# Shear modulus, elastic constant C13 and volume per atom of crystals that contain rubidium

Calculated shear modulus, elastic constant C13 and volume per atom of 11 crystals that contain rubidium are given below. Method: PET-MAD-S 1.6. Program: UPET 0.3.1.

| crystal | structure | shear modulus (GPa) | C13 (GPa) | volume per atom (Å³) |
|---|---|---|---|---|
| CsRbMg2F6 | P4/mmm | 44.7 | 50.0 | 14.08 |
| Rb2MgF4 | I4/mmm | 25.0 | 24.3 | 16.15 |
| RbN3 | P4/mmm | 7.2 | 12.8 | 19.64 |
| RbTi2PC | P4mm | 16.0 | 17.0 | 23.14 |
| CsRbF2 | P4/mmm | 12.5 | 11.6 | 24.94 |
| RbBr2F | P4/mmm | 5.7 | 8.2 | 29.94 |
| RbPb2PBr2 | P-6m2 | 14.3 | 21.2 | 32.33 |
| CsRbClF | P4/mmm | 9.4 | 6.5 | 34.27 |
| Rb2SI3Br3 | R3m | 7.1 | 6.6 | 36.24 |
| Rb4PBr | P-6m2 | 5.0 | 3.9 | 37.66 |
| Rb2CdI4 | I4/mmm | 3.8 | 7.0 | 45.87 |

Shear modulus: maximum 44.7 GPa (CsRbMg2F6), minimum 3.8 GPa (Rb2CdI4). The table shows a tendency toward a higher elastic constant C13 in crystals with a higher shear modulus.

One exception: CsRbClF, with shear modulus 9.4 GPa, has an elastic constant C13 of 6.5 GPa, while RbBr2F, with shear modulus 5.7 GPa, has 8.2 GPa. So CsRbClF has the higher shear modulus but its elastic constant C13 is lower. Mean shear modulus: 22.2 GPa for the 3 crystals that contain caesium, 10.5 GPa for the rest.